Density of states near the Fermi level, defect formation energy and maximum shift of a host atom of point defects in crystals that contain selenium

Here we give the density of states near the Fermi level, defect formation energy and maximum shift of a host atom of 9 point defects in crystals that contain selenium. The values come from PBE+D3(BJ) calculations in the unnamed code.

\begin{tabular}{lrrrrr}
\hline
crystal & crystal structure & defect & DOS within 0.4 eV of the Fermi level (states/eV per atom) & defect formation energy (eV) & max. shift of a host atom (Å) \\
\hline
Hf3TeSe4S & P3m1 & Se-on-S antisite, cell of 36 atoms & 0.147 & 0.5 & 0.0 \\
PtSnSe3S & P3m1 & S vacancy, cell of 23 atoms & 0.202 & 1.7 & 0.7 \\
Pt3Se4S2 & P3m1 & S vacancy (site 2 of 2), cell of 35 atoms & 0.265 & 2.1 & 0.1 \\
Sn2TeSeS2 & P3m1 & Sn-on-Te antisite (site 2 of 2), cell of 36 atoms & 0.291 & -0.3 & 0.3 \\
NbWTe2Se2 & P3m1 & Nb vacancy, cell of 23 atoms & 0.295 & 3.0 & 0.2 \\
NbWSeS3 & P3m1 & Se-on-S antisite (site 1 of 3), cell of 24 atoms & 0.377 & 0.5 & 0.0 \\
TiSe2 & CdI2 type & Se vacancy, cell of 26 atoms & 0.410 & 0.7 & 0.3 \\
HfTaTeSe3 & Pm & Te-on-Se antisite (site 4 of 6), cell of 24 atoms & 0.417 & 0.8 & 0.1 \\
VSe2 & CdI2 type & B interstitial, +1.5\% biaxial strain in the (0001) plane, cell of 25 atoms & 0.622 & 1.0 & 0.3 \\
\hline
\end{tabular}

The density of states near the Fermi level ranges from 0.147 states/eV per atom for the Se-on-S antisite in Hf3TeSe4S to 0.622 states/eV per atom for the B interstitial in VSe2. For these crystals, the maximum shift of a host atom and the density of states near the Fermi level do not seem to be related. Group the crystals that contain sulfur. There are 5 of them, with a mean density of states near the Fermi level of 0.256 states/eV per atom. The others average 0.436 states/eV per atom. The defect energies refer to neutral defects. Atoms that are added or removed come from or go to the pure elements.